This entry lists 16 films with (10-10) faces together with their work function, mean nearest-neighbour distance and surface energy, which I obtained from PBE calculations in GPAW 26.7.0.

```json
[
  {"crystal": "ZrTi2N3(10-10)", "crystal structure": "P-3m1", "film": "5.4 Å", "work function (eV)": 4.07, "mean nearest-neighbour distance (Å)": 1.959, "surface energy (J/m²)": 2.6},
  {"crystal": "Ti3CN2(10-10)", "crystal structure": "P-3m1", "film": "10.5 Å", "work function (eV)": 3.86, "mean nearest-neighbour distance (Å)": 2.024, "surface energy (J/m²)": 3.0},
  {"crystal": "WSiC2(10-10)", "crystal structure": "P6_3mc", "film": "8.1 Å", "work function (eV)": 4.35, "mean nearest-neighbour distance (Å)": 1.897, "surface energy (J/m²)": 1.6},
  {"crystal": "HfTa2C3(10-10)", "crystal structure": "P-3m1", "film": "5.5 Å", "work function (eV)": 4.53, "mean nearest-neighbour distance (Å)": 2.048, "surface energy (J/m²)": 3.7},
  {"crystal": "BaTaS3(10-10)", "crystal structure": "P6_3/mmc", "film": "6.0 Å", "work function (eV)": 2.88, "mean nearest-neighbour distance (Å)": 2.627, "surface energy (J/m²)": 0.2},
  {"crystal": "CoRh(10-10)", "crystal structure": "R-3m", "film": "3.8 Å", "work function (eV)": 4.71, "mean nearest-neighbour distance (Å)": 2.474, "surface energy (J/m²)": 2.2},
  {"crystal": "AlCu(10-10)", "crystal structure": "R-3m", "film": "4.8 Å", "work function (eV)": 4.39, "mean nearest-neighbour distance (Å)": 2.494, "surface energy (J/m²)": 1.0},
  {"crystal": "CuPt(10-10)", "crystal structure": "R-3m", "film": "3.9 Å", "work function (eV)": 5.26, "mean nearest-neighbour distance (Å)": 2.569, "surface energy (J/m²)": 1.7},
  {"crystal": "CoSn(10-10)", "crystal structure": "P6/mmm", "film": "15.3 Å", "work function (eV)": 4.29, "mean nearest-neighbour distance (Å)": 2.578, "surface energy (J/m²)": 1.4},
  {"crystal": "SiC(10-10)", "crystal structure": "NiAs type", "film": "7.5 Å", "work function (eV)": 6.03, "mean nearest-neighbour distance (Å)": 1.997, "surface energy (J/m²)": 2.9},
  {"crystal": "Zn(10-10)", "crystal structure": "hcp", "film": "9.1 Å", "work function (eV)": 4.26, "mean nearest-neighbour distance (Å)": 2.626, "surface energy (J/m²)": 0.6},
  {"crystal": "V2AlC(10-10)", "crystal structure": "P6_3/mmc", "film": "12.6 Å", "work function (eV)": 3.86, "mean nearest-neighbour distance (Å)": 2.178, "surface energy (J/m²)": 3.0},
  {"crystal": "CaGa2(10-10)", "crystal structure": "P6_3/mmc", "film": "7.8 Å", "work function (eV)": 4.39, "mean nearest-neighbour distance (Å)": 2.874, "surface energy (J/m²)": 1.2},
  {"crystal": "FeGe(10-10)", "crystal structure": "P6/mmm", "film": "7.2 Å", "work function (eV)": 4.49, "mean nearest-neighbour distance (Å)": 2.435, "surface energy (J/m²)": 1.3},
  {"crystal": "Li5Bi(10-10)", "crystal structure": "R32", "film": "9.1 Å", "work function (eV)": 2.94, "mean nearest-neighbour distance (Å)": 2.813, "surface energy (J/m²)": 0.4},
  {"crystal": "AlGa(10-10)", "crystal structure": "R-3m", "film": "6.7 Å", "work function (eV)": 4.29, "mean nearest-neighbour distance (Å)": 2.840, "surface energy (J/m²)": 0.6}
]
```

There is a tendency for the mean nearest-neighbour distance to be smaller in crystals whose surface energy is higher, but it does not hold for every pair. An exception I find is V2AlC(10-10), whose surface energy (3.0 J/m²) is higher than that of WSiC2(10-10) (1.6 J/m²) while its mean nearest-neighbour distance (2.178 Å) is larger than that of WSiC2(10-10) (1.897 Å). HfTa2C3(10-10) has the highest surface energy in the table, 3.7 J/m², and BaTaS3(10-10) the lowest, 0.2 J/m². Mean surface energy: 2.8 J/m² over the 5 crystals that contain carbon, 1.2 J/m² over the rest.